### Crystals of three elements: volume per atom and net spin moment per atom

The table below lists 17 crystals of three elements. For each crystal it gives the volume per atom and net spin moment per atom. All values were calculated with PBEsol in VASP.

```
crystal                    volume per atom (Å³)  net moment per atom (μB)
CoNiF4 (P2_1/c)                          11.081                      0.00
FeCuO2 (C2/m)                            10.923                      0.00
SrMnO2 (P4/mmm)                          12.959                      0.00
FeNiB2 (Imma)                             7.755                      0.18
Co3Au3Sn2 (P-6m2)                        15.589                      0.40
NdGaO3 (cubic perovskite)                11.201                      0.60
VFeAs2 (Pmn2_1)                          14.190                      0.60
KFeCl3 (Pnma)                            22.362                      0.80
DyPt2Si2 (P4/nmm)                        16.893                      0.94
Fe2NiB (I-4)                              9.144                      0.96
CaTaFe4 (F-43m)                          13.608                      0.96
MnPdGe (P-62m)                           14.255                      1.12
GaFeCo2 (Cmmm)                           11.244                      1.25
Co6NiPd (Pmn2_1)                         10.978                      1.38
RbMnBi (P4/nmm)                          32.682                      1.49
Mn3GaCo4 (I4_1/amd)                      11.107                      1.50
Fe3CoPt2 (P3m1)                          12.806                      1.73
```

Let us start with the volume per atom. RbMnBi has the largest volume per atom in the table, at 32.682 Å³. FeNiB2 has the smallest, at 7.755 Å³. Does the net spin moment per atom depend on the volume per atom here? The table gives no clear sign of it. A similar volume per atom does not mean a similar net spin moment per atom. FeCuO2 has 10.923 Å³ and Mn3GaCo4 has 11.107 Å³. Yet their net spin moment per atom values are 0.00 μB and 1.50 μB. Let us compare averages. The 4 crystals that contain nickel have a mean volume per atom of 9.739 Å³. The rest have a mean volume per atom of 15.371 Å³.